Densities of states near the Fermi level of crystals that contain nickel

Below are densities of states near the Fermi level of 10 crystals that contain nickel. We calculated them with VASP at the r2SCAN level. Structure relaxation was done separately, with PBEsol. Mean atomic masses were not calculated. They were taken from the formulas.

| crystal | structure | mean atomic mass (u) | DOS within 0.2 eV of the Fermi level (states/eV per atom) |
|---|---|---|---|
| LaInNi2O6 | R3 | 46.7 | 0.1 |
| Ni6Ge2P | P-62m | 58.7 | 0.2 |
| NiPd3Ge4 | Pm | 83.6 | 0.3 |
| CoNi2AuSi4 | Pm | 60.7 | 0.3 |
| Ni3PtSi4 | R3 | 60.4 | 0.4 |
| ZnNiCuAu | F-43m | 96.1 | 0.4 |
| MnFeNi3Pt3 | P4mm | 109.0 | 0.5 |
| Ni2CuSn | P-6m2 | 74.9 | 0.5 |
| Ti2Ta2NiIr5 | P4mm | 147.7 | 0.8 |
| CoNiPt | P3m1 | 104.2 | 1.0 |

Of all entries, CoNiPt has the highest density of states near the Fermi level, 1.0 states/eV per atom. LaInNi2O6 has the lowest one, 0.1 states/eV per atom. A higher density of states near the Fermi level mostly goes with a higher mean atomic mass here.

Ni3PtSi4 breaks the pattern when set beside NiPd3Ge4. Its density of states near the Fermi level is higher (0.4 states/eV per atom against 0.3 states/eV per atom). Its mean atomic mass, however, is lower (60.4 u against 83.6 u). The mean density of states near the Fermi level is 0.6 states/eV per atom for the 3 crystals that contain platinum. It is 0.4 states/eV per atom for all other entries.